Listed are 19 crystals of space group P4/nmm. For each, elastic constant C12 and elastic constant C33 were calculated with PET-OMat-S, using UPET.

| crystal | C12 (GPa) | C33 (GPa) |
|---|---|---|
| NaZnGe | 9.22 | 55 |
| LiZrSiP | 48.48 | 125 |
| TiVSi | 148.93 | 336 |
| Cr4AlGa | 37.52 | 213 |
| NiPtAs | 135.03 | 236 |
| YTiGa | 69.07 | 110 |
| NaHgSb | 16.21 | 38 |
| TaSeN | 141.21 | 229 |
| ZrS | 118.73 | 136 |
| Co2Sb | 73.21 | 179 |
| BaClF | 22.66 | 58 |
| TaRuN | 244.81 | 466 |
| TiTaCu | 135.75 | 209 |
| CaMnZn | 17.88 | 44 |
| VSiGe | 151.62 | 239 |
| ScTiSi | 88.14 | 205 |
| CsLiBrCl | 19.25 | 31 |
| TaPt | 238.57 | 325 |
| MnAgAs | 76.16 | 91 |

The data show a general tendency for elastic constant C33 to increase as elastic constant C12 increases. ZrS and Cr4AlGa do not follow this tendency. The elastic constant C12 of ZrS is higher (118.73 GPa vs. 37.52 GPa), yet its elastic constant C33 is lower than that of Cr4AlGa (136 GPa vs. 213 GPa). Crystals that contain tantalum (4 entries) have a mean elastic constant C33 of 307 GPa, the others one of 140 GPa. Elastic constant C33 ranges from 31 GPa for CsLiBrCl to 466 GPa for TaRuN.